Calculated mean nearest-neighbour distance and formation energy for crystals of three elements

The following 6 crystals of three elements were calculated with PET-MAD-S 1.6. The program was UPET. The table shows their mean nearest-neighbour distance and formation energy. The mean atomic mass is not a result of the calculations. It follows directly from the formula.

| crystal | structure | mean nearest-neighbour distance (Å) | mean atomic mass (u) | formation energy (eV/atom) |
|---|---|---|---|---|
| ZnBe2H6 | C222 | 1.447 | 9.94 | 0.01 |
| GaIn3P4 | Pm-3m | 2.707 | 67.26 | −0.05 |
| ScAlAg2 | Heusler | 2.842 | 71.92 | −0.33 |
| NbAlN2 | P3m1 | 1.939 | 36.98 | −1.14 |
| Mg3SeS2 | P3m1 | 2.475 | 36.00 | −1.60 |
| Li2BrCl | P3m1 | 2.404 | 32.31 | −1.95 |

Among these crystals, the mean nearest-neighbour distance of ScAlAg2 is largest, namely 2.842 Å. That of ZnBe2H6 is smallest, namely 1.447 Å. The mean nearest-neighbour distance and the mean atomic mass tend to rise together. Where the mean nearest-neighbour distance is larger, the mean atomic mass is mostly higher too. Mg3SeS2 is an exception. Its mean nearest-neighbour distance is larger than that of NbAlN2 (2.475 Å against 1.939 Å). Yet its mean atomic mass, 36.00 u, is lower than that of NbAlN2, 36.98 u.